**Phonon-limited hole mobility at 300 K, mean nearest-neighbour distance, density and formation energy of crystals that contain ruthenium**

Here we look at 6 crystals that contain ruthenium. Their phonon-limited hole mobility at 300 K, mean nearest-neighbour distance, density and formation energy were calculated with r2SCAN, using VASP, and are given in the table. The mobility also draws on other calculations: HSE06 bands from VASP, and GGA electron–phonon couplings from Quantum ESPRESSO.

```
crystal  hole mobility at 300 K (cm²/(V s))  mean nearest-neighbour distance (Å)  density (g/cm³)  formation energy (eV/atom)
TaRuP                                157.14                               2.5225             10.5                     -0.6071
TaRuAs                               152.98                               2.5721             11.3                     -0.5205
TaRuSb                               117.09                               2.6664             11.5                     -0.4644
NbRuAs                               140.50                               2.5706              8.5                     -0.6063
NbRuSb                               110.68                               2.6683              9.0                     -0.5346
TaRuBi                               109.21                               2.7159             13.2                     -0.0587
```

When we compare the phonon-limited hole mobility at 300 K with the mean nearest-neighbour distance, we see that a higher phonon-limited hole mobility at 300 K usually comes with a smaller mean nearest-neighbour distance. One case that goes against this is TaRuAs compared with NbRuAs. With a phonon-limited hole mobility at 300 K of 152.98 cm²/(V s) against 140.50 cm²/(V s), TaRuAs has the higher phonon-limited hole mobility at 300 K, but its mean nearest-neighbour distance of 2.5721 Å is larger than the 2.5706 Å of NbRuAs.

The phonon-limited hole mobility at 300 K ranges from 109.21 cm²/(V s) for TaRuBi up to 157.14 cm²/(V s) for TaRuP. The phonon-limited hole mobility at 300 K falls steadily along TaRuP 157.14 cm²/(V s), TaRuAs 152.98 cm²/(V s), TaRuSb 117.09 cm²/(V s), TaRuBi 109.21 cm²/(V s), where one element moves down its group of the periodic table.